Crystals of two elements: Fermi velocity and formation energy

The Fermi velocity and formation energy of 11 crystals of two elements were calculated with PBE+D3(BJ) in CP2K and are listed below.

| crystal | structure | mean Fermi velocity (×10⁵ m/s) | formation energy (eV/atom) |
|---|---|---|---|
| BaSi2 | P6/mmm | 5.637 | -0.33 |
| SrSi2 | P6/mmm | 6.052 | -0.31 |
| LiMg | WC type | 9.021 | -0.05 |
| CaSi | NiAs type | 9.720 | -0.07 |
| GaSb | Cmcm | 10.018 | -0.01 |
| BP | rock salt | 10.836 | 0.53 |
| InHg2 | I4/mmm | 12.497 | -0.02 |
| Al3Cu | I4/mmm | 12.833 | -0.03 |
| Al3Sn | I4/mmm | 13.514 | 0.18 |
| SnP | rock salt | 14.076 | -0.07 |
| BP | WC type | 15.258 | 0.79 |

The formation energy tends to be higher where the Fermi velocity is higher. Counterexample: SnP and GaSb. Fermi velocity: 14.076 ×10⁵ m/s and 10.018 ×10⁵ m/s. Formation energy: -0.07 eV/atom and -0.01 eV/atom. So SnP has the higher Fermi velocity and yet the lower formation energy. For the 3 crystals that contain phosphorus, the formation energy averages 0.42 eV/atom. For the remaining crystals it averages -0.08 eV/atom. Formation energy: maximum 0.79 eV/atom (BP (WC type)), minimum -0.33 eV/atom (BaSi2).